## Overview of refractive index, density and lattice parameter c in crystals of space group P2_1/m

We ran r2SCAN calculations in the unnamed code for 10 crystals of space group P2_1/m, and the table shows the resulting refractive index, density and lattice parameter c.

```
crystal   long-wavelength refractive index  density (g/cm³)  c (Å)
NaHO                                 1.495             2.11   5.75
CsPH2O4                              1.529             3.29   7.88
Sc2Si2O7                             1.865             3.48   7.05
CsAsH2O4                             1.575             3.65   7.91
Y2Si2O7                              1.760             4.06   7.34
La2Si2O7                             1.773             4.54   7.61
Ge2SiN4                              2.119             4.67   7.90
SiSn2N4                              2.266             5.30   8.45
Ge2SnN4                              2.278             5.54   8.34
Lu2Si2O7                             1.779             6.36   7.26
```

As a rule of thumb for this set, the higher the refractive index, the higher the density, with some exceptions. The trend does not hold for Sc2Si2O7 and Y2Si2O7. Sc2Si2O7 has a higher refractive index than Y2Si2O7 (1.865 and 1.760). Its density of 3.48 g/cm³ is still lower than the 4.06 g/cm³ of Y2Si2O7.